Calculated maximum shift of a host atom, defect formation energy and outward shift of the neighbours of boron vacancies

What follows is a table of maximum shift of a host atom, defect formation energy and outward shift of the neighbours for 10 boron vacancies, computed with VASP at the PBE level.

```
crystal    crystal structure                                                                  defect  max. shift of a host atom (Å)  defect formation energy (eV)  mean outward shift of neighbours (Å)
KBe2BO3F2                R32                                             B vacancy, cell of 35 atoms                          0.103                          11.4                                 0.103
B8PN7                     Cm                               B vacancy (site 3 of 8), cell of 47 atoms                          0.207                           5.2                                 0.179
Na3BN2                P2_1/c                                             B vacancy, cell of 23 atoms                          1.762                           4.6                                -0.802
BP                     I-4m2    B vacancy, +1.6% biaxial strain in the (001) plane, cell of 31 atoms                          0.051                           3.1                                 0.032
MoB2                    R-3m                               B vacancy (site 1 of 2), cell of 23 atoms                          0.102                           2.0                                 0.098
Ni23B6                 Fm-3m                                             B vacancy, cell of 28 atoms                          0.029                           1.8                                -0.010
Ru2B3               P6_3/mmc                               B vacancy (3-fold site), cell of 39 atoms                          0.074                           1.1                                -0.073
ZnRuB4                  Pmm2                               B vacancy (site 2 of 2), cell of 23 atoms                          0.179                           0.7                                -0.027
TaB2                  P6/mmm  B vacancy, +0.75% biaxial strain in the (0001) plane, cell of 23 atoms                          0.031                          -0.3                                -0.012
B2AsN                  P-4m2                                             B vacancy, cell of 31 atoms                          0.362                          -1.2                                 0.355
```

In this table, the outward shift of the neighbours and the maximum shift of a host atom show no clear relation to each other. The outward shift of the neighbours ranges from -0.802 Å for the B vacancy in Na3BN2 up to 0.355 Å for the B vacancy in B2AsN.

Only neutral defects are included, and their energies are stated for atoms exchanged with the pure elements.